### Volume per atom, density and band gap across crystals of space group Pmm2 that contain nitrogen

We ran PBE+D3(BJ) calculations in VASP on 9 crystals of space group Pmm2 that contain nitrogen, and what you see in the table are the resulting volume per atom, density and band gap. The mean atomic mass column is just worked out from the formula of each crystal.

| crystal | volume per atom (Å³) | density (g/cm³) | mean atomic mass (u) | band gap (eV) |
|---|---|---|---|---|
| BNO2 | 8.8 | 2.667 | 14.20 | 0.4 |
| Al3InB4N8 | 11.1 | 3.296 | 21.94 | 0.4 |
| AlB7P4N4 | 12.2 | 2.396 | 17.66 | 0.0 |
| Al2Ga3B3N8 | 12.3 | 3.436 | 25.48 | 1.9 |
| InB7P4N4 | 12.8 | 3.012 | 23.15 | 0.0 |
| Ti2BrN2Cl | 17.3 | 3.828 | 39.85 | 0.6 |
| Hf2BrN2Cl | 20.1 | 6.903 | 83.39 | 2.1 |
| Zr2BrN2Cl | 20.5 | 4.404 | 54.30 | 1.8 |
| ZrHfBr2N2 | 21.2 | 5.984 | 76.26 | 1.9 |

A crystal with a higher density here usually also has a larger band gap, though it isn't a strict rule. Against the trend, Zr2BrN2Cl has a higher density than Al2Ga3B3N8, 4.404 g/cm³ against 3.436 g/cm³, and a band gap that is smaller, 1.8 eV against 1.9 eV.